This page gathers elastic constant C13, Debye temperature and mean nearest-neighbour distance for 14 crystals of space group I-4. None of these numbers are measured. They come from SevenNet-0 calculations run in SevenNet. The mean atomic mass column is not computed by the method. It is fixed by the formula of each crystal.

```
crystal	mean atomic mass (u)	C13 (GPa)	elastic Debye temperature (K)	mean nearest-neighbour distance (Å)
Zr2TiSiO8	32	124.32	471.20	1.829
Si9Ge	33	63.77	507.37	2.370
Zn4SiGeO8	35	106.28	417.19	1.793
SnSiO4	35	14.39	274.63	1.691
Si9Sn	37	58.33	438.64	2.383
YTaSi2O8	38	121.48	564.34	1.748
LuYV2O8	41	98.60	443.26	1.855
LiPbBO4	41	43.71	314.78	1.651
ZrHfTiGeO8	43	127.85	431.29	1.883
Sm2NbVO8	48	82.11	349.66	1.920
ZnAgSbO4	51	34.98	213.73	1.993
MgAlGaSe4	62	27.78	237.66	2.458
MgGa2Se4	69	27.24	223.70	2.477
InCu2BTe4	95	46.64	165.41	2.444
```

If you compare pairs of crystals, the one with the higher Debye temperature mostly has the lower mean atomic mass. An example that breaks the pattern: LuYV2O8 (Debye temperature 443.26 K, mean atomic mass 41 u) and SnSiO4 (Debye temperature 274.63 K, mean atomic mass 35 u). Although the Debye temperature of LuYV2O8 is higher, its mean atomic mass is higher. We see the same kind of exception with YTaSi2O8 and Zn4SiGeO8. With 564.34 K, YTaSi2O8 has a higher Debye temperature than Zn4SiGeO8 at 417.19 K, but YTaSi2O8 has a mean atomic mass of 38 u, which is higher than the 35 u found for Zn4SiGeO8. Taking only the 6 crystals that contain silicon, the mean Debye temperature comes to 445.56 K. The rest of the table gives 297.44 K. Whether all of these crystals can be made is not something these calculations answer. Some of them exist only on paper so far.